For 12 crystals of space group C2/c that contain oxygen, we calculate the band gap on the k-point mesh and maximum atomic spin moment with r2SCAN, running the calculations in VASP, and collect the results in the table below. The atomic positions and cell shapes are relaxed beforehand with PBE+U. Zero stands for any gap under 0.1 eV. The mean atomic mass does not come from the calculations. It follows directly from the chemical formula.

```
crystal,gap on the k-point mesh (eV),max. spin moment of an atom (μB),mean atomic mass (u)
NaVSiO5,1.58,0.0,23
YVRu2O7,0.00,1.9,41
K2Co3O4,0.97,2.5,35
TiCoBi2O6,1.48,2.7,62
Sr3CrCuO6,0.00,2.7,43
Rb4Co2O5,0.86,2.8,49
Na2Cr3GaO8,0.19,2.9,29
TaCoPbO5,0.47,3.0,66
LiMnMo2O8,0.29,3.7,32
TaFePbO5,2.27,4.0,65
FeCuMo2O8,0.26,4.1,37
LiFeOF2,1.59,4.2,23
```

LiFeOF2 has the largest maximum atomic spin moment in the table, 4.2 μB, while NaVSiO5 has the smallest, 0.0 μB. We find no obvious pattern linking the band gap on the k-point mesh to the maximum atomic spin moment across the table. NaVSiO5 and LiFeOF2 have nearly the same band gap on the k-point mesh, 1.58 eV and 1.59 eV, but clearly different maximum atomic spin moments, 0.0 μB and 4.2 μB. The mean maximum atomic spin moment reaches 4.1 μB in the 3 crystals that contain iron and 2.5 μB in the remaining crystals.

Calculations like these say nothing about whether each crystal can be made, and some of the crystals are purely theoretical.